### Table of volume per atom and formation energy for crystals of four elements

For 12 crystals of four elements, the volume per atom and formation energy given here were calculated with PBE, using Quantum ESPRESSO.

```
crystal      structure  volume per atom (Å³)  formation energy (eV/atom)
TiCo3Ni3W         Pmm2                 11.68                     −0.2019
Fe2Co2NiPd      P4/mmm                 12.18                      0.0189
Ga5InSb3As3         Cm                 27.73                     −0.2228
TaNbV2O10         Amm2                 15.88                     −2.4600
FeNiCuPd          Pmm2                 12.71                      0.0068
ZrSnPb2O6           Cm                 14.70                     −1.8859
Zr2Pt2Si3Ge         Pm                 16.63                     −0.6556
ZrHf2MoN4         P4mm                 11.48                     −1.3268
Ag6WSiO8            R3                 15.94                     −1.0454
La2NiSiO6       P4/mmm                 11.21                     −2.5942
TaNbWC3          P-62m                 11.85                     −0.0551
TiV2WGe8          C222                 15.41                     −0.1239
```

The volume per atom ranges from 11.21 Å³ for La2NiSiO6 to 27.73 Å³ for Ga5InSb3As3. For the crystals listed, the formation energy and the volume per atom appear to be unrelated in any clear way.